The table lists the formation energy and volume per atom of 6 crystals of space group Pmmm that contain oxygen. All values were calculated with SevenNet-l3i5 in SevenNet.

| crystal | formation energy (eV/atom) | volume per atom (Å³) |
|---|---|---|
| Zr3SiO8 | -2.81 | 10.5 |
| CaCuSeO | -1.03 | 18.7 |
| CaCuTeO | -0.75 | 22.5 |
| CaCuSO | -1.19 | 16.3 |
| HfTi2GeO8 | -2.75 | 11.0 |
| ZrHfTi2O8 | -3.18 | 11.9 |

Where the volume per atom is larger, the formation energy is usually higher too. ZrHfTi2O8 and Zr3SiO8 go against this tendency. The volume per atom of ZrHfTi2O8 is larger, at 11.9 Å³ against 10.5 Å³. Yet its formation energy is lower, at -3.18 eV/atom against -2.81 eV/atom. Going down the group in CaCuSO -1.19 eV/atom, CaCuSeO -1.03 eV/atom, CaCuTeO -0.75 eV/atom, the formation energy increases step by step. No crystal in the table has a formation energy above that of CaCuTeO, which is -0.75 eV/atom. None has a formation energy below that of ZrHfTi2O8, which is -3.18 eV/atom.